Crystals with the cubic Laves structure that contain iodine: densities

Using PBE in VASP 6.6.1, we calculated the densities of 6 crystals with the cubic Laves structure that contain iodine, and the results are listed below. Unlike the other columns, the mean atomic mass comes straight from the formula rather than from the calculations.

| crystal | mean atomic mass (u) | density (g/cm³) |
|---|---|---|
| Cd2I | 117 | 6.590 |
| Ge2I | 91 | 6.087 |
| Ga2I | 89 | 5.371 |
| Si2I | 61 | 4.737 |
| Sc2I | 72 | 4.179 |
| Ca2I | 69 | 2.697 |

Crystals with a higher mean atomic mass tend to have a higher density as well, though there are exceptions. Exceptions exist. Take Sc2I: its mean atomic mass, 72 u, is higher than that of Si2I, 61 u. Yet its density, 4.179 g/cm³, is lower than that of Si2I, 4.737 g/cm³. Sc2I has the heavier atoms, yet it is less dense than Si2I. Its atoms take up more room, 28.72 Å³ per atom compared with 21.39 Å³, and that fully accounts for the result, because density is mean atomic mass over volume per atom. The highest density in the table belongs to Cd2I (6.590 g/cm³). The lowest density belongs to Ca2I (2.697 g/cm³).